The table below gives the density, volume per atom and formation energy of 17 crystals of space group Cm, all calculated with PBEsol in VASP.

```json
[
  {"crystal": "Zr3GeO8", "density (g/cm³)": 4.9, "volume per atom (Å³)": 13.33, "formation energy (eV/atom)": -3.0227},
  {"crystal": "MgZnSn2O6", "density (g/cm³)": 5.8, "volume per atom (Å³)": 12.12, "formation energy (eV/atom)": -1.8569},
  {"crystal": "MgZn2CdO4", "density (g/cm³)": 5.3, "volume per atom (Å³)": 12.88, "formation energy (eV/atom)": -1.6519},
  {"crystal": "MgCd4O5", "density (g/cm³)": 6.0, "volume per atom (Å³)": 15.30, "formation energy (eV/atom)": -1.3410},
  {"crystal": "TaNb3As4", "density (g/cm³)": 9.2, "volume per atom (Å³)": 17.15, "formation energy (eV/atom)": -0.7115},
  {"crystal": "MgZn3Hg2Se6", "density (g/cm³)": 6.1, "volume per atom (Å³)": 25.01, "formation energy (eV/atom)": -0.5879},
  {"crystal": "Al3AsPN", "density (g/cm³)": 3.2, "volume per atom (Å³)": 17.29, "formation energy (eV/atom)": -0.5355},
  {"crystal": "Mo2AsP3", "density (g/cm³)": 6.7, "volume per atom (Å³)": 14.92, "formation energy (eV/atom)": -0.5054},
  {"crystal": "TiRuCN", "density (g/cm³)": 7.5, "volume per atom (Å³)": 9.65, "formation energy (eV/atom)": -0.4577},
  {"crystal": "CaGaTlN2", "density (g/cm³)": 7.7, "volume per atom (Å³)": 14.72, "formation energy (eV/atom)": -0.2988},
  {"crystal": "GaBP2", "density (g/cm³)": 3.9, "volume per atom (Å³)": 15.31, "formation energy (eV/atom)": -0.2907},
  {"crystal": "GaIn5As6", "density (g/cm³)": 5.5, "volume per atom (Å³)": 27.28, "formation energy (eV/atom)": -0.2030},
  {"crystal": "Fe2CoPdB2", "density (g/cm³)": 8.7, "volume per atom (Å³)": 9.47, "formation energy (eV/atom)": -0.1827},
  {"crystal": "Ge2Sb2Te3S2", "density (g/cm³)": 5.6, "volume per atom (Å³)": 27.77, "formation energy (eV/atom)": -0.0849},
  {"crystal": "Ga3InSb2N2", "density (g/cm³)": 6.3, "volume per atom (Å³)": 19.66, "formation energy (eV/atom)": -0.0335},
  {"crystal": "InBiP2", "density (g/cm³)": 6.4, "volume per atom (Å³)": 24.88, "formation energy (eV/atom)": 0.1710},
  {"crystal": "Si4GeSn2C3", "density (g/cm³)": 4.7, "volume per atom (Å³)": 16.11, "formation energy (eV/atom)": 0.3157}
]
```

Of all the crystals here, TaNb3As4 has the highest density (9.2 g/cm³) and Al3AsPN the lowest (3.2 g/cm³). The density and the volume per atom seem to vary quite independently of each other in these crystals. Density here is mean atomic mass over volume per atom, with mass in u and volume in Å³. Multiplying that ratio by 1.6605 puts it in g/cm³.